# The volume per atom and density of crystals of space group P-3m1

Calculations with PBE, carried out in VASP 6.6.1, give the volume per atom and density of the 9 crystals of space group P-3m1 listed below. Unlike the other columns, the mean atomic mass is not calculated but follows directly from the formula.

```
crystal  volume per atom (Å³)  mean atomic mass (u)  density (g/cm³)
Ir5Ru                   14.40                 177.0             20.4
MgCd3O2                 15.21                  65.6              7.2
Co2As3                  15.35                  68.5              7.4
Al3P2                   17.48                  28.6              2.7
GaSi3S2                 17.65                  36.3              3.4
Ga3P2                   20.06                  54.2              4.5
Ge5Sn                   21.35                  80.3              6.2
La2AlF                  24.28                  81.0              5.5
Si2Te4S                 26.47                  85.5              5.4
```

At one end of the range lies Ir5Ru, with a density of 20.4 g/cm³. At the other lies Al3P2, with 2.7 g/cm³. In most cases, a crystal with a higher density also has a higher mean atomic mass. Compared with Si2Te4S, MgCd3O2 has the higher density (7.2 g/cm³ against 5.4 g/cm³). Even so, its mean atomic mass is lower: 65.6 u against 85.5 u. Density equals mean atomic mass over volume per atom. For Si2Te4S, the volume per atom is 26.47 Å³, compared with 15.21 Å³ for MgCd3O2, and this outweighs the heavier atoms, so Si2Te4S is less dense.